Using PBEsol+rVV10 in VASP, we calculated the density and volume per atom of 9 crystals of two elements, which the table below summarizes. No calculation enters the mean atomic mass, which is fixed by the chemical formula.

```
crystal     structure  mean atomic mass (u)  density (g/cm³)  volume per atom (Å³)
Sc2C     antifluorite                    34             3.90                  14.5
NiO         rock salt                    37             7.15                   8.7
ZnS            P6_3mc                    49             4.22                  19.2
Mg3Sb2          P-3m1                    63             4.09                  25.7
BeTe      zinc blende                    68             5.15                  22.0
TiSe2       CdI2 type                    69             5.59                  20.4
CrBr2            C2/m                    71             4.54                  25.8
YSb         rock salt                   105             6.13                  28.5
MoTe2        P6_3/mmc                   117             8.03                  24.2
```

The volume per atom is largest for YSb (28.5 Å³) and smallest for NiO (8.7 Å³). Where the volume per atom is larger, the mean atomic mass is usually higher too. Compared with TiSe2, Mg3Sb2 has a larger volume per atom (25.7 Å³ against 20.4 Å³) but a lower mean atomic mass (63 u against 69 u), contrary to the trend. A second exception is found for CrBr2 and MoTe2. CrBr2 has the larger volume per atom of the two (25.8 Å³ against 24.2 Å³), yet its mean atomic mass is lower than that of MoTe2 (71 u against 117 u).